## Net spin moment per atom and work function across films with (100) faces

We worked through 11 films with (100) faces in SIESTA, computing the net spin moment per atom and work function of each with PBEsol, and the results went into the table below.

\begin{tabular}{lrrrr}
\hline
crystal & crystal structure & film & net moment per atom (μB) & work function (eV) \\
\hline
VGeO4(100) & Cmmm & 6.3 Å & 0.2 & 6.0 \\
VO2(100) & P4\_2/mnm & 9.1 Å & 0.3 & 5.6 \\
FeNi3Pt(100) & – & 7 Å, Pt at the surface & 1.0 & 5.2 \\
FeNi3Pd(100) & – & 7 Å, Pd at the surface & 1.0 & 4.8 \\
FeNi(100) & C2 & 8.1 Å & 1.7 & 4.8 \\
MnAs(100) & Pnma & 10.8 Å & 1.2 & 4.8 \\
FeNi4(100) & – & 7 Å, Ni at the surface & 1.1 & 4.8 \\
Zn2AgRu(100) & – & 7 Å, Ag at the surface & 0.2 & 4.4 \\
Zn2CdRu(100) & – & 7 Å, Cd at the surface & 0.1 & 4.3 \\
MnFeNi2(100) & I-4m2 & 3.5 Å & 2.1 & 3.7 \\
LiZn2Ru(100) & – & 7 Å, Li at the surface & 0.1 & 3.2 \\
\hline
\end{tabular}

Put side by side, net spin moment per atom and work function showed no clear relation for these crystals. Among the 5 crystals that contain nickel, the average net spin moment per atom was 1.4 μB, against 0.3 μB among all the others.